Crystals of space group Pmmm that contain sulfur compared by volume per atom, density and formation energy

Listed below are 10 crystals of space group Pmmm that contain sulfur together with their volume per atom, density and formation energy, as calculated in CP2K 2026.2 at the PBEsol level. Unlike the other columns, the mean atomic mass is fixed by the formula and was not computed.

```
crystal     volume per atom (Å³)  mean atomic mass (u)  density (g/cm³)  formation energy (eV/atom)
Pb4Te2SeS                   31.8                 149.4            7.803                      -0.480
Pb6Te3SeS2                  31.1                 147.4            7.864                      -0.406
Pb4TeSeS2                   29.7                 137.4            7.681                      -0.524
Pb4SeS3                     27.6                 125.5            7.559                      -0.604
Pd3PbS4                     21.2                  81.8            6.410                      -0.303
Pt3PbS4                     21.0                 115.1            9.101                      -0.322
Ge3SnS4                     21.0                  58.1            4.597                      -0.372
MnGe3S4                     18.9                  50.1            4.395                      -0.423
Ni3PbS4                     18.4                  63.9            5.761                      -0.327
PtGe3S4                     18.2                  67.7            6.178                      -0.259
```

For the volume per atom, the extremes are Pb4Te2SeS (31.8 Å³) and PtGe3S4 (18.2 Å³), the former being the largest and the latter the smallest. The volume per atom and the mean atomic mass tend to rise together: a larger volume per atom mostly goes with a higher mean atomic mass. The trend does not hold for Ge3SnS4 and PtGe3S4. Although the volume per atom of Ge3SnS4 is larger (21.0 Å³ against 18.2 Å³), its mean atomic mass of 58.1 u is lower than the 67.7 u of PtGe3S4. The 4 crystals that contain selenium have a mean volume per atom of 30.1 Å³, the others a mean of 19.8 Å³.